## Maximum atomic spin moments of crystals that contain iron

For 11 crystals that contain iron, we calculated the maximum atomic spin moments with PBEsol, using SIESTA. The results are collected in the table below. The geometries used here come from an earlier relaxation with r2SCAN. Keep in mind that the mean atomic mass comes from the formula alone, not from the calculations.

| crystal | structure | mean atomic mass (u) | max. spin moment of an atom (μB) |
|---|---|---|---|
| Nb2FeCo3 | P6_3/mmc | 69.74 | 2.045 |
| MnFeBi2O6 | R-3 | 62.47 | 3.581 |
| Ti2FeNiO6 | R3 | 30.63 | 3.717 |
| Fe2NiCu4Pt | Amm2 | 77.46 | 2.985 |
| Ba2TaFeO6 | Fm-3m | 60.74 | 4.034 |
| Fe6NiPt | P-6m2 | 73.61 | 2.726 |
| HfFe3 | R-3m | 86.51 | 2.052 |
| Mn2Fe4CoNi | P4mm | 56.36 | 3.035 |
| Mn4Fe8Co3Ni | I4mm | 56.38 | 2.923 |
| TiFeO3 | R-3 | 30.34 | 3.600 |
| Mn4Fe8CoNi3 | I4mm | 56.35 | 3.082 |

The maximum atomic spin moment ranges from 2.045 μB for Nb2FeCo3 to 4.034 μB for Ba2TaFeO6. In most cases, the crystal with the larger maximum atomic spin moment has the lower mean atomic mass. An example that does not fit is Ba2TaFeO6, whose maximum atomic spin moment (4.034 μB) is larger than that of Mn4Fe8CoNi3 (3.082 μB), although its mean atomic mass (60.74 u) is higher than that of Mn4Fe8CoNi3 (56.35 u). Compare MnFeBi2O6 (maximum atomic spin moment 3.581 μB, mean atomic mass 62.47 u) with TiFeO3 (maximum atomic spin moment 3.600 μB, mean atomic mass 30.34 u): close in the first, clearly apart in the second.